**Crystals that contain tungsten: mean nearest-neighbour distance and density**

For 7 crystals that contain tungsten, mean nearest-neighbour distance and density were calculated with MACE-MPA-0 using MACE 0.3.16 and are tabulated below. Mean atomic masses follow from the formulas, not from the calculations.

```
crystal              mean nearest-neighbour distance (Å)  density (g/cm³)  mean atomic mass (u)
Na3WN3 (Cc)                                        2.107             4.40                  42.1
WSiC2 (P6_3mc)                                     1.922             8.53                  59.0
WMo3N4 (Fmm2)                                      2.169            11.03                  66.0
W2Si3Ge (P4mm)                                     2.607            10.45                  87.4
ZrNbW2N2 (Amm2)                                    2.119            11.70                  96.6
MnCo2Ni2W5 (P4/mmm)                                2.563            15.07                 120.9
Nb3W2 (Fmmm)                                       2.773            12.38                 129.3
```

On the whole, the mean atomic mass is higher where the density is higher. WMo3N4 is an exception: its density is higher than that of W2Si3Ge (11.03 g/cm³ against 10.45 g/cm³), yet its mean atomic mass is lower (66.0 u against 87.4 u).

Despite heavier atoms, W2Si3Ge is less dense than WMo3N4. Each atom of W2Si3Ge takes up 13.90 Å³, each of WMo3N4 9.93 Å³, and this explains the difference. MnCo2Ni2W5 has the highest density (15.07 g/cm³), Na3WN3 the lowest density (4.40 g/cm³).